Formation energy, density, band gap and volume per atom for a set of crystals of space group I4/mcm that contain lead

For 13 crystals of space group I4/mcm that contain lead, the formation energy, density, band gap and volume per atom below were computed with PBEsol using VASP 6.6.1.

| crystal | formation energy (eV/atom) | density (g/cm³) | band gap (eV) | volume per atom (Å³) |
|---|---|---|---|---|
| CsPbBr3 | −1.4209 | 4.91 | 1.642 | 39.22 |
| CsPbCl3 | −1.5555 | 4.31 | 2.073 | 34.37 |
| PdPb2 | −0.2152 | 12.58 | 0.000 | 22.92 |
| PbS2 | −0.3444 | 6.56 | 0.000 | 22.91 |
| ZnPbSe2 | −0.4749 | 7.86 | 0.000 | 22.74 |
| RhPb2 | −0.0861 | 13.24 | 0.000 | 21.63 |
| ZnPbS2 | −0.5311 | 6.90 | 0.000 | 20.26 |
| TiPb3O5 | −1.7407 | 9.04 | 1.595 | 15.30 |
| SrPbO3 | −1.7966 | 7.72 | 0.211 | 14.76 |
| CaPbO3 | −1.7306 | 6.98 | 0.163 | 14.04 |
| HfPbO3 | −2.6562 | 10.55 | 2.120 | 13.65 |
| SnPbO3 | −1.4885 | 9.22 | 1.652 | 13.47 |
| V5PbB2 | −0.2657 | 7.93 | 0.000 | 12.65 |

The formation energy mostly falls as the band gap rises: a larger band gap tends to come with a lower formation energy. Compare CsPbBr3 and CaPbO3: the band gap is 1.642 eV against 0.163 eV, so larger for CsPbBr3, but the formation energy of CsPbBr3, −1.4209 eV/atom, is higher than the −1.7306 eV/atom of CaPbO3.